Computed density of states near the Fermi level and Fermi velocity for selected crystals of the CdI2 type

In the table, 9 crystals of the CdI2 type appear with their density of states near the Fermi level and Fermi velocity. Each value was calculated with LDA (VWN) in FLEUR MaX-R8.1. The structures used here had first been relaxed with a different method, PBE.

```
crystal  DOS within 0.2 eV of the Fermi level (states/eV per atom)  mean Fermi velocity (×10⁵ m/s)
Co2Rh                                                          1.4                            2.94
Nb2C                                                           0.5                            2.98
Co2Pd                                                          0.9                            3.60
CoCu2                                                          0.9                            3.62
Co2Ag                                                          0.7                            3.94
V2Mn                                                           0.8                            4.06
Cu2Ir                                                          0.7                            4.10
Cu2Pt                                                          0.4                            8.02
Al2Si                                                          0.4                           13.63
```

A useful comparison was that of Co2Rh with Nb2C. Their Fermi velocities of 2.94 ×10⁵ m/s and 2.98 ×10⁵ m/s were almost equal, while their densities of states near the Fermi level of 1.4 states/eV per atom and 0.5 states/eV per atom were not. Crystals with a higher Fermi velocity mostly had a lower density of states near the Fermi level, though the tendency was not strict. For V2Mn compared with Nb2C, the tendency was reversed. The Fermi velocity was 4.06 ×10⁵ m/s against 2.98 ×10⁵ m/s, while the density of states near the Fermi level was 0.8 states/eV per atom against 0.5 states/eV per atom, so V2Mn had the higher Fermi velocity and still the higher density of states near the Fermi level. For the 4 entries that contain cobalt, the mean density of states near the Fermi level came to 1.0 states/eV per atom, whereas the other entries gave 0.6 states/eV per atom.